Data: bulk modulus, volume per atom and transverse speed of sound of 11 crystals that contain lead, each value calculated in CP2K 2026.2 with PBEsol.

| crystal | bulk modulus (GPa) | volume per atom (Å³) | transverse speed of sound (km/s) |
|---|---|---|---|
| LiCuHgPbTe4 (I-4) | 34.67 | 32.5 | 1.39 |
| ZrPb2O6 (P-3m1) | 134.32 | 12.5 | 2.55 |
| ZrNbPb2O6 (Fm-3m) | 178.23 | 14.0 | 2.56 |
| TaPbNO2 (P4/mmm) | 211.84 | 13.3 | 3.28 |
| Pb4SeS3 (Pm-3m) | 54.94 | 27.7 | 2.02 |
| AgPb3 (Cu3Au type) | 52.21 | 27.9 | 1.02 |
| LuTaPb2O6 (R3) | 108.57 | 15.2 | 2.04 |
| CsPbCl3 (cubic perovskite) | 24.37 | 36.4 | 1.57 |
| PbCl2 (fluorite) | 41.40 | 28.5 | 1.50 |
| PbTe (rock salt) | 42.67 | 34.8 | 1.82 |
| Ge3Pb (Cm) | 47.92 | 28.1 | 1.91 |

Crystals with a higher bulk modulus mostly have a smaller volume per atom. Compare ZrNbPb2O6 with ZrPb2O6: the bulk modulus is 178.23 GPa and 134.32 GPa, so ZrNbPb2O6 has the higher bulk modulus. The volume per atom of ZrNbPb2O6 (14.0 Å³) is nevertheless larger than that of ZrPb2O6 (12.5 Å³). Highest value of bulk modulus: TaPbNO2, 211.84 GPa. Lowest value: CsPbCl3, 24.37 GPa.